The table below lists Fermi velocity and density of states near the Fermi level for 7 crystals with the fluorite structure. All values were calculated with LDA in FLEUR MaX-R8.1. I took structures that had already been relaxed with r2SCAN.

```
crystal  mean Fermi velocity (×10⁵ m/s)  DOS within 0.2 eV of the Fermi level (states/eV per atom)
ScH2                                5.4                                                       0.25
NiSi2                               6.7                                                       0.30
AcH2                                5.6                                                       0.31
CoSi2                               7.5                                                       0.34
IrSi2                               7.9                                                       0.35
CaSi2                               5.6                                                       0.41
AuO2                                3.3                                                       0.81
```

AuO2 has the highest density of states near the Fermi level in the table, at 0.81 states/eV per atom. ScH2 has the lowest, at 0.25 states/eV per atom. In this set, the density of states near the Fermi level doesn't follow the Fermi velocity in any clear direction.